Here we collect 13 sheets that contain sulfur and their band gap and effective hole mass. Every value was calculated with GLLB-SC, using GPAW 26.7.0. Before these calculations, all structures were relaxed with r2SCAN.

```
crystal     band gap (eV)  hole mass (mₑ)
Al4Te2SeS            2.45           0.240
GaInS2               3.21           3.755
Hf2SeS3              1.98           0.270
Mo4TeSe4S3           1.96           0.603
W3MoSe6S2            2.07           0.461
In4TeSe2S            2.31           0.281
WMo3Se6S2            2.01           0.550
ZrHf3Se5S3           1.50           0.235
ZrHf3SeS7            2.15           0.297
Pt4Te4SeS3           1.28           1.022
PtTeS                1.28           1.316
Pb2TeS               2.01           0.349
In4Se3S              2.75           4.510
```

The mean band gap is 2.76 eV for the 3 crystals that contain indium and 1.87 eV for all other crystals in the table. In this table the band gap and the effective hole mass do not seem to be related in any clear way.